This section collects the defect formation energy and maximum gap near the Fermi level of 9 magnesium interstitials. Every value was obtained from PBEsol calculations carried out in Quantum ESPRESSO.

| crystal | crystal structure | defect | defect formation energy (eV) | max. gap near the Fermi level (eV) |
|---|---|---|---|---|
| MgZnO2 | P3m1 | Mg interstitial, cell of 37 atoms | 0.908 | 0.753 |
| MgZn3O4 | P3m1 | Mg interstitial, cell of 33 atoms | 2.063 | 0.832 |
| Mg3Pb2As2O2 | I4/mmm | Mg interstitial, cell of 37 atoms | 1.648 | 0.410 |
| RbMgH3 | cubic perovskite | Mg interstitial, cell of 41 atoms | 4.887 | 1.510 |
| Mg2AsI | P3m1 | Mg interstitial, cell of 37 atoms | 2.213 | 0.905 |
| MgTi2GeO6 | R3 | Mg interstitial, cell of 41 atoms | 0.422 | 1.134 |
| MgCdTe2 | P3m1 | Mg interstitial, cell of 37 atoms | 0.575 | 0.692 |
| MgGaInO4 | R3m | Mg interstitial, cell of 29 atoms | 2.380 | 1.769 |
| Mg3SeS2 | I-4m2 | Mg interstitial, cell of 31 atoms | 2.889 | 2.125 |

On the whole, the maximum gap near the Fermi level follows the defect formation energy, with crystals of higher defect formation energy mostly showing a larger maximum gap near the Fermi level. Comparing the Mg interstitial in Mg3Pb2As2O2 with the Mg interstitial in MgTi2GeO6 shows a departure from the tendency: the Mg interstitial in Mg3Pb2As2O2 has the higher defect formation energy (1.648 eV versus 0.422 eV) but the smaller maximum gap near the Fermi level (0.410 eV versus 1.134 eV). At 2.125 eV, the maximum gap near the Fermi level of the Mg interstitial in Mg3SeS2 is largest among these crystals, and at 0.410 eV, that of the Mg interstitial in Mg3Pb2As2O2 is smallest. Defect energies are stated for neutral defects, with atoms exchanged with the pure elements.